## Calculated volume per atom, effective electron mass, formation energy and band gap of crystals that contain lanthanum

The table lists the volume per atom, effective electron mass, formation energy and band gap of 6 crystals that contain lanthanum, calculated with PBEsol in VASP.

```
crystal,structure,volume per atom (Å³),electron mass (mₑ),formation energy (eV/atom),band gap (eV)
LaY2ScO6,P3m1,13.32,1.32,-3.5284,3.5
LaNbO4,Cmmm,14.52,0.77,-2.9951,2.0
LaSeO,Cmce,20.26,0.46,-2.6611,0.4
LaTaGe2O8,I-4m2,12.61,0.43,-2.3882,3.0
LaSb3O9,C222_1,17.56,0.50,-1.5794,1.6
LaNbSe4,I4_1/a,27.51,1.50,-1.0616,0.7
```

The band gap is largest for LaY2ScO6, at 3.5 eV, and smallest for LaSeO, at 0.4 eV. As a rule, though not always, a larger band gap comes with a smaller volume per atom. The tendency does not hold for LaY2ScO6 and LaTaGe2O8. Although LaY2ScO6 has a larger band gap (3.5 eV, against 3.0 eV for LaTaGe2O8), its volume per atom of 13.32 Å³ is larger than the 12.61 Å³ of LaTaGe2O8.